**The Debye temperature and bulk modulus of crystals with the fcc structure from calculation**

Calculations with CP2K at the PBEsol level supply the Debye temperature and bulk modulus of the 7 crystals with the fcc structure assembled in the table.

```
crystal  elastic Debye temperature (K)  bulk modulus (GPa)
Rh                               526.0                 303
Ir                               456.3                 394
Re                               409.0                 394
Zr                               251.2                  97
Hf                               225.6                 107
Au                               153.6                 185
Pb                               110.4                  44
```

At one end of the range of Debye temperatures stands Rh with 526.0 K, at the other Pb with 110.4 K. Taken together, the entries show the bulk modulus growing with the Debye temperature in most cases, so that a higher Debye temperature mostly goes with a higher bulk modulus. One departure from the trend concerns Zr and Au. Although the Debye temperature of Zr is higher, at 251.2 K compared with 153.6 K, its bulk modulus is lower, 97 GPa against 185 GPa.